The elastic constant C13, elastic constant C44 and elastic constant C33 of crystals of space group I4/mmm from calculation

Gathered in the table are 11 crystals of space group I4/mmm, together with their elastic constant C13, elastic constant C44 and elastic constant C33 as calculated with the unnamed code using r2SCAN+rVV10.

| crystal | C13 (GPa) | C44 (GPa) | C33 (GPa) |
|---|---|---|---|
| Ca4P2O | 32 | 44.2 | 135 |
| Sr4TaNbAl2O12 | 106 | 122.5 | 305 |
| Si | 46 | 54.8 | 202 |
| Ca4As2O | 31 | 42.1 | 123 |
| CsAgO | 15 | 5.5 | 55 |
| Ba4TaNbAl2O12 | 112 | 133.5 | 252 |
| BaO2 | 35 | 31.1 | 159 |
| SrO2 | 42 | 37.7 | 153 |
| Ca4Bi2O | 27 | 28.5 | 91 |
| TaNbAl2Pb4O12 | 125 | 117.8 | 310 |
| CsAuO | 16 | 5.9 | 60 |

The data suggest that the elastic constant C33 is generally higher in crystals whose elastic constant C13 is higher. One departure from the trend concerns Ba4TaNbAl2O12 and Sr4TaNbAl2O12. Although the elastic constant C13 of Ba4TaNbAl2O12 is higher, at 112 GPa compared with 106 GPa, its elastic constant C33 is lower, 252 GPa against 305 GPa.

Those 3 crystals in the table that contain niobium show a mean elastic constant C33 of 289 GPa, the rest one of 122 GPa. CsAgO has the lowest elastic constant C33 in the table, 55 GPa, whereas that of TaNbAl2Pb4O12, 310 GPa, is the highest. Some of the crystals considered here exist only on paper, and calculations of this kind do not reveal whether all of them can be made.